For 10 sheets that contain selenium, the ionisation energy and electron affinity were calculated in GPAW with PBE0@PBE. The results are tabulated here. All structures had been relaxed with PBE+D3(BJ) prior to the calculations.

| crystal | form | ionisation energy (eV) | electron affinity (eV) |
|---|---|---|---|
| MoTeSe | 4 layers | 4.65 | 3.160 |
| BiSbTe2Se | single layer | 5.65 | 3.902 |
| InSe | 3 layers | 6.18 | 4.218 |
| GaSe | 2 layers | 6.18 | 3.317 |
| Mo2SeS3 | 2 layers | 6.22 | 3.789 |
| Bi2TeSe2 | parallel, Se over Se | 6.26 | 4.270 |
| InBiSe3 | single layer | 6.33 | 4.643 |
| In2SeS | 2 layers | 6.37 | 3.361 |
| HfSeS | 4 layers | 6.49 | 4.437 |
| Sn2SeS3 | 2 layers | 7.31 | 4.716 |

In most cases, the electron affinity is larger where the ionisation energy is higher. Compare In2SeS and InSe: ionisation energy 6.37 eV against 6.18 eV, electron affinity 3.361 eV against 4.218 eV. Despite the higher ionisation energy, In2SeS has the smaller electron affinity. The mean ionisation energy is 5.52 eV among the 3 crystals that contain tellurium and 6.44 eV among the others.